**Maximum atomic spin moments of crystals of space group P4/mmm that contain palladium**

The following table collects maximum atomic spin moments for 13 crystals of space group P4/mmm that contain palladium. These are calculated values, obtained with WC using FLEUR. These calculations start from structures that had been relaxed with PBE, not with the method used for the values themselves. The mean atomic mass in the table is not a result of the calculations. It follows directly from the formula.

```
crystal   mean atomic mass (u)  max. spin moment of an atom (μB)
Ti6PdPt                   73.6                              0.57
CeGa6Pd                   83.1                              0.67
Ni9PdPt2                  85.4                              0.75
NiPd                      82.6                              0.80
CoPd                      82.7                              1.94
Fe2CuPdN                  59.1                              2.51
Fe2PdPt                  103.3                              2.99
Mn2ZnPd                   70.4                              3.65
MnFePd2                   80.9                              3.70
MnPd                      80.7                              3.81
MnFe2Pd3                  81.0                              3.82
MnFePd6                   93.7                              3.84
MnPdO2                    48.3                              4.27
```

The mean atomic mass and the maximum atomic spin moment seem to vary independently of each other in this table.